Calculated band gaps of crystals of 5 elements

This table holds calculated band gaps for 14 crystals of 5 elements. The calculations used PBEsol as implemented in GPAW 26.7.0. Geometries come from an earlier relaxation with PBE. The mean atomic mass is not a calculated result. It follows from the formula.

| crystal | structure | mean atomic mass (u) | band gap (eV) |
|---|---|---|---|
| BaCaYBiO6 | F-43m | 57 | 2.087 |
| AlGaIn4As2P4 | Cm | 69 | 0.347 |
| Ta2Nb2TeC2S | Pmm2 | 91 | 0.000 |
| ZrHfTiGeO8 | Pmmm | 43 | 1.397 |
| NaSc3HgSb2As2 | Cmm2 | 84 | 0.174 |
| K3NbAg6P2S12 | I222 | 54 | 1.056 |
| Mg4SiGe2SnN8 | P1 | 31 | 2.378 |
| Cs2CdFeGe6N6 | Fm-3m | 60 | 1.517 |
| NaLi2CuMoSe4 | P-42m | 57 | 0.000 |
| Cs2CdFeC6N6 | Fm-3m | 37 | 4.049 |
| Ga3In3Sb4AsP | Cm | 96 | 0.000 |
| Sc2Ta2Al3GaSi4 | C2 | 60 | 0.000 |
| HfTa4NbC2N4 | P3m1 | 90 | 0.000 |
| YScAl8In2N12 | Cm | 31 | 2.393 |

Of the listed crystals, 5 contain nitrogen. Their mean band gap is 2.067 eV, against 0.562 eV for the remainder. A higher mean atomic mass mostly goes with a smaller band gap in this table. One case against the trend: for AlGaIn4As2P4 the mean atomic mass is 69 u and the band gap is 0.347 eV, for NaLi2CuMoSe4 the mean atomic mass is 57 u and the band gap is 0.000 eV. The higher mean atomic mass here comes with the larger band gap. Caveat: makeability is not tested here, and some of these crystals exist only on paper.